Results for point defects in crystals that contain gallium: maximum gap near the Fermi level, change in volume per atom and distance to the site's neighbours

We calculate the maximum gap near the Fermi level, change in volume per atom and distance to the site's neighbours of 15 point defects in crystals that contain gallium with PBEsol, using VASP 6.6.1, and collect the values in the table below.

| crystal | crystal structure | defect | max. gap near the Fermi level (eV) | change in volume (%) | mean distance to neighbours (Å) |
|---|---|---|---|---|---|
| GaInAsP | Cm | 11.1% Se | 0.3 | 0.859 | 2.67 |
| Al3GaP4 | Pmn2_1 | 16.7% Sn | 1.0 | 3.100 | 2.58 |
| AlGaSbAs | R3m | Se-doped, cell of 28 atoms | 0.6 | -0.794 | 2.56 |
| GaInP2 | R3m | Hg-doped, cell of 32 atoms | 0.5 | -0.424 | 2.49 |
| Al2Ga3InP6 | Pmm2 | 8.33% S | 1.2 | -0.074 | 2.43 |
| Al2Ga2As3P | Pm | 16.7% Si | 0.5 | -0.262 | 2.41 |
| Al3Ga2InP6 | Pm | Ge-doped, cell of 24 atoms | 1.2 | 0.392 | 2.41 |
| Ga2AsP | P-4m2 | 12.5% Si, +1% biaxial strain in the (001) plane | 0.5 | -0.551 | 2.37 |
| GaP | wurtzite | 5.56% Zn | 1.3 | -0.317 | 2.33 |
| YScGaN3 | P3m1 | Cd-doped, cell of 24 atoms | 0.8 | 2.688 | 2.33 |
| AlGa2N3 | Cmc2_1 | Pb-doped, cell of 24 atoms | 1.4 | 5.786 | 2.22 |
| GaB4P5 | Cm | Si-doped, cell of 30 atoms | 0.5 | 2.988 | 2.21 |
| Al5GaN6 | R3 | 4.17% C | 3.1 | 0.742 | 1.97 |
| Ga3AlN4 | Pm | Si-doped, cell of 32 atoms | 2.5 | 0.040 | 1.78 |
| AlGaO3 | C2/m | 16.7% Si | 3.1 | 0.629 | 1.67 |

AlGaO3 with 16.7% Si marks the lower end of the distance to the site's neighbours values with 1.67 Å, and GaInAsP with 11.1% Se the upper end with 2.67 Å. Crystals with a larger distance to the site's neighbours mostly have a smaller maximum gap near the Fermi level.

Counter to this tendency, the maximum gap near the Fermi level of Al2Ga3InP6 with 8.33% S (1.2 eV) is larger than that of Si-doped GaB4P5 (0.5 eV), even though the distance to the site's neighbours of Al2Ga3InP6 with 8.33% S is larger (2.43 Å vs 2.21 Å). The comparison of Al3GaP4 with 16.7% Sn with Al2Ga2As3P with 16.7% Si gives another counterexample. Although Al3GaP4 with 16.7% Sn has the larger distance to the site's neighbours of the two (2.58 Å against 2.41 Å), its maximum gap near the Fermi level is larger than that of Al2Ga2As3P with 16.7% Si, at 1.0 eV against 0.5 eV. Among the 9 crystals that contain phosphorus, the mean distance to the site's neighbours is 2.43 Å, against 2.09 Å for all other entries.